Crystals that contain germanium: density and minimum optical phonon frequency

The density and minimum optical phonon frequency given here for 7 crystals that contain germanium came from PBE calculations run in SIESTA.

```
crystal            density (g/cm³)  min. optical phonon at Γ (cm⁻¹)
Ba4GeBr4 (P-43m)             3.700                             30.7
V2GeSn (P3m1)                6.149                            142.6
CaCdGeSe3 (P-6)              4.609                           -165.7
SiGe6O8 (P6_3mc)             3.867                            -95.7
GeSn2C (P-4m2)               5.768                             66.6
Li2CdGe (Heusler)            4.989                            108.3
GeO2 (rutile)                5.786                            112.5
```

In most pairs of crystals, the one with the higher minimum optical phonon frequency also had the higher density. Not every pair followed it. Ba4GeBr4 had a higher minimum optical phonon frequency than CaCdGeSe3 (30.7 cm⁻¹ against -165.7 cm⁻¹), but a density of 3.700 g/cm³, which was lower than the 4.609 g/cm³ of CaCdGeSe3.

In the phonon table, imaginary frequencies were written with a negative sign, and any such entry showed that the structure was unstable in this form.